### Films that contain oxygen compared by band gap and electron affinity

The table lists the band gap and electron affinity of 15 films that contain oxygen, calculated with HSE06 in VASP. The structures used here come from an earlier relaxation with PBEsol.

| crystal | crystal structure | film | band gap (eV) | electron affinity (eV) |
|---|---|---|---|---|
| SnO2(100) | rutile | 7.2 Å | 3.0 | 6.04 |
| SnSiO4(010) | P2_1/c | 6.8 Å | 3.8 | 5.35 |
| V2O5(010) | – | 12 Å, O at the surface | 2.6 | 5.06 |
| CdO(110) | zinc blende | 7.2 Å | 1.8 | 4.85 |
| TiO2(100) | P4_2/mnm | 4.6 Å | 4.8 | 4.24 |
| Cu2O(111) | Pn-3m | 4.9 Å | 2.0 | 3.93 |
| ZrTiO4(100) | Pmma | 7.8 Å | 3.9 | 3.77 |
| CdBiBrO2(010) | P2_1/m | 8.4 Å | 4.0 | 3.05 |
| ZrO2(100) | P4_2/mnm | 9.7 Å | 5.7 | 2.96 |
| AlCuO2(11-20) | P6_3/mmc | 7.1 Å | 3.0 | 2.59 |
| MgO(10-10) | wurtzite | 11.4 Å | 4.3 | 2.19 |
| Ca4P2O(100) | I4/mmm | 8.9 Å | 1.3 | 1.92 |
| La2O3(001) | P-3m1 | 6.0 Å | 5.2 | 1.34 |
| SrO(110) | rock salt | 3.6 Å | 2.8 | 1.23 |
| Li9CuO5(311) | – | 14 Å, Cu at the surface | 3.0 | 1.02 |

Here the electron affinity and the band gap do not vary together in any recognizable way. No crystal in the table exceeds the band gap of ZrO2(100), which is 5.7 eV, and none falls below that of Ca4P2O(100), which is 1.3 eV.